Here are 19 films with (11-20) faces with their minimum direct gap, ionisation energy and electron affinity. The values come from optB88-vdW calculations run in SIESTA. Structural relaxation was done separately, with PBEsol, before any of these values were calculated.

<table>
<tr><th>crystal</th><th>crystal structure</th><th>film</th><th>minimum direct gap (eV)</th><th>ionisation energy (eV)</th><th>electron affinity (eV)</th></tr>
<tr><td>ScAl2B3N6(11-20)</td><td>–</td><td>9 Å, Sc at the surface</td><td>2.4</td><td>3.440</td><td>1.0</td></tr>
<tr><td>ZrSiC2(11-20)</td><td>R3m</td><td>9.9 Å</td><td>0.9</td><td>3.580</td><td>2.8</td></tr>
<tr><td>SrCa4S5(11-20)</td><td>R-3m</td><td>8.1 Å</td><td>2.5</td><td>4.324</td><td>2.0</td></tr>
<tr><td>TlBiTeSe(11-20)</td><td>R3m</td><td>6.6 Å</td><td>0.4</td><td>4.498</td><td>4.2</td></tr>
<tr><td>Sn2SeS(11-20)</td><td>R-3m</td><td>8.3 Å</td><td>0.9</td><td>4.648</td><td>3.8</td></tr>
<tr><td>GeTe(11-20)</td><td>R3m</td><td>8.3 Å</td><td>0.8</td><td>4.655</td><td>4.0</td></tr>
<tr><td>AlIn2Sb2N(11-20)</td><td>P3m1</td><td>8.3 Å</td><td>0.3</td><td>4.753</td><td>4.5</td></tr>
<tr><td>Pb2SeS(11-20)</td><td>P3m1</td><td>4.2 Å</td><td>1.6</td><td>4.851</td><td>3.6</td></tr>
<tr><td>GaIn2As3(11-20)</td><td>P3m1</td><td>6.3 Å</td><td>0.8</td><td>5.059</td><td>4.6</td></tr>
<tr><td>Ga2InAs3(11-20)</td><td>P3m1</td><td>4.1 Å</td><td>1.8</td><td>5.226</td><td>3.6</td></tr>
<tr><td>InAgO2(11-20)</td><td>R-3m</td><td>8.2 Å</td><td>0.5</td><td>5.266</td><td>4.7</td></tr>
<tr><td>AlBN2(11-20)</td><td>–</td><td>9 Å, Al at the surface</td><td>2.8</td><td>5.333</td><td>2.6</td></tr>
<tr><td>GaP(11-20)</td><td>wurtzite</td><td>15.3 Å</td><td>1.7</td><td>5.345</td><td>4.0</td></tr>
<tr><td>Zn4CdTe2Se3(11-20)</td><td>R3m</td><td>6.2 Å</td><td>2.0</td><td>5.544</td><td>3.6</td></tr>
<tr><td>Al2GaAs3(11-20)</td><td>P3m1</td><td>4.0 Å</td><td>2.1</td><td>5.558</td><td>3.7</td></tr>
<tr><td>AlBiO3(11-20)</td><td>R3c</td><td>8.0 Å</td><td>2.2</td><td>5.872</td><td>3.8</td></tr>
<tr><td>YAlO3(11-20)</td><td>R-3c</td><td>10.5 Å</td><td>4.2</td><td>6.701</td><td>2.5</td></tr>
<tr><td>AlInO3(11-20)</td><td>R3c</td><td>10.3 Å</td><td>1.9</td><td>6.864</td><td>5.0</td></tr>
<tr><td>BaNiF6(11-20)</td><td>–</td><td>11 Å, F at the surface</td><td>1.1</td><td>8.312</td><td>7.3</td></tr>
</table>

The minimum direct gap and the electron affinity tend to move in opposite directions here. Where the minimum direct gap is larger, the electron affinity is usually smaller. A case that breaks the pattern is AlBiO3(11-20). Its minimum direct gap is larger than that of ZrSiC2(11-20) (2.2 eV vs. 0.9 eV), and still its electron affinity is larger, 3.8 eV against 2.8 eV for ZrSiC2(11-20). Of all the crystals listed, YAlO3(11-20) has the largest minimum direct gap and AlIn2Sb2N(11-20) the smallest minimum direct gap: 4.2 eV and 0.3 eV, respectively. Averaged over the 7 crystals that contain aluminium, the minimum direct gap is 2.3 eV, compared with 1.2 eV for the others.